For 6 point defects in crystals that contain arsenic, the table gives the substitution energy and distance to the site's neighbours as calculated with PET-MAD-S 1.6 in UPET.

| crystal | crystal structure | defect | substitution energy (eV) | mean distance to neighbours (Å) |
|---|---|---|---|---|
| GaIn3As4 | R3m | Te-doped, cell of 32 atoms | -0.051 | 2.8063 |
| AlIn5Sb4As2 | P3m1 | S-doped, cell of 48 atoms | -0.536 | 2.7078 |
| BeSnAs2 | R3m | Sb-doped, cell of 28 atoms | 0.949 | 2.6082 |
| Al4AsP3 | Amm2 | Mg-doped, −1.2% biaxial strain in the (001) plane, cell of 32 atoms | 0.679 | 2.4925 |
| Ga4As3N | P-43m | Ge-doped, cell of 32 atoms | 1.171 | 2.4219 |
| AlAs | wurtzite | Si-doped, cell of 48 atoms | 2.165 | 2.4044 |

Crystals with a higher substitution energy mostly have a smaller distance to the site's neighbours. Compare Te-doped GaIn3As4 and S-doped AlIn5Sb4As2. The substitution energy of Te-doped GaIn3As4 is higher, -0.051 eV against -0.536 eV, but its distance to the site's neighbours is larger: 2.8063 Å against 2.7078 Å. The distance to the site's neighbours ranges from 2.4044 Å for Si-doped AlAs to 2.8063 Å for Te-doped GaIn3As4.